r2SCAN calculations in the unnamed plane-wave code gave the substitution energy, distance to the site's neighbours and gap between filled and empty levels listed here for 11 iridium-doped crystals.

```
crystal     crystal structure                      defect  substitution energy (eV)  mean distance to neighbours (Å)  gap between filled and empty levels (eV)
Ti2AlPt2P                 R3m  Ir-doped, cell of 24 atoms                     0.321                           2.5303                                     0.000
Cu2ZnSnSe4                I-4  Ir-doped, cell of 40 atoms                     2.717                           2.4055                                     0.000
LiLa2FeO6                 R-3  Ir-doped, cell of 40 atoms                     2.163                           1.9470                                     0.000
TaInO4                   P2/c  Ir-doped, cell of 24 atoms                     9.096                           1.9761                                     0.237
InGaZnO4                  R3m  Ir-doped, cell of 28 atoms                     6.006                           2.0434                                     0.332
Ta2O5                    Cmmm  Ir-doped, cell of 28 atoms                     9.097                           1.9526                                     0.502
SnS                      Pnma  Ir-doped, cell of 32 atoms                     2.379                           2.3899                                     0.536
Si3N4                  P6_3/m  Ir-doped, cell of 42 atoms                     7.813                           1.9700                                     0.749
In2S3                    R-3c  Ir-doped, cell of 30 atoms                     1.087                           2.4073                                     0.787
SiO2                   P3_221  Ir-doped, cell of 27 atoms                    10.240                           1.8937                                     0.838
AlN                  wurtzite  Ir-doped, cell of 48 atoms                     7.744                           2.0831                                     1.233
```

The distance to the site's neighbours mostly falls as the substitution energy rises: a higher substitution energy tends to come with a smaller distance to the site's neighbours. Ir-doped AlN goes against this: its substitution energy is higher than that of Ir-doped LiLa2FeO6 (7.744 eV against 2.163 eV), yet its distance to the site's neighbours is larger (2.0831 Å against 1.9470 Å). Defects are neutral, and the pure elements serve as the source and sink of atoms.